Below are calculated formation energy and lattice parameter a for 8 crystals of space group I4/mcm that contain silver. The method throughout is PBE, and the code is VASP 6.6.1. We list the mean atomic mass for reference only, since it comes from the formula and not from the calculations.

\begin{tabular}{lrrr}
\hline
crystal & mean atomic mass (u) & formation energy (eV/atom) & a (Å) \\
\hline
CsAgF3 & 59.55 & -1.89 & 6.543 \\
RbAgF3 & 50.07 & -1.88 & 6.291 \\
KAgF3 & 40.79 & -1.87 & 6.207 \\
Ca5Ni2Ag & 53.21 & -0.19 & 7.621 \\
In2Ag & 112.50 & -0.03 & 6.952 \\
FeAgGe4 & 75.71 & 0.08 & 6.048 \\
AgAs2 & 85.90 & 0.27 & 6.592 \\
Ta2Ag & 156.59 & 0.50 & 6.561 \\
\hline
\end{tabular}

Crystals with a higher formation energy tend to have a higher mean atomic mass as well, though this is a tendency and not a strict rule. Take KAgF3 (formation energy -1.87 eV/atom, mean atomic mass 40.79 u) and CsAgF3 (formation energy -1.89 eV/atom, mean atomic mass 59.55 u). The first has the higher formation energy, but its mean atomic mass is lower, which goes against the trend. The highest formation energy belongs to Ta2Ag, with 0.50 eV/atom, and the lowest formation energy to CsAgF3, with -1.89 eV/atom.